In SIESTA, with LDA, the densities of states near the Fermi level were calculated for 6 crystals of space group P-3m1 that contain silicon, and the table reports the results. Before these calculations, all structures were relaxed with PBEsol. The mean atomic mass is not a calculated result but follows from the formula.

| crystal | DOS within 0.2 eV of the Fermi level (states/eV per atom) | mean atomic mass (u) |
|---|---|---|
| Pt2Si3 | 0.429 | 94.9 |
| Ba2SrSi6 | 0.302 | 59.0 |
| Ni2RuSi6 | 0.257 | 43.0 |
| Co2NiSi6 | 0.228 | 38.3 |
| YNbBe2Si2 | 0.208 | 42.7 |
| CaAl2Si2 | 0.145 | 30.0 |

The mean atomic mass and the density of states near the Fermi level tend to rise together: crystals with a higher mean atomic mass mostly show a higher density of states near the Fermi level. Compare YNbBe2Si2 and Co2NiSi6. Although the mean atomic mass of YNbBe2Si2 is higher (42.7 u against 38.3 u), its density of states near the Fermi level (0.208 states/eV per atom) is lower than the 0.228 states/eV per atom of Co2NiSi6. At 0.429 states/eV per atom, the density of states near the Fermi level of Pt2Si3 is the highest in the set. That of CaAl2Si2, 0.145 states/eV per atom, is the lowest.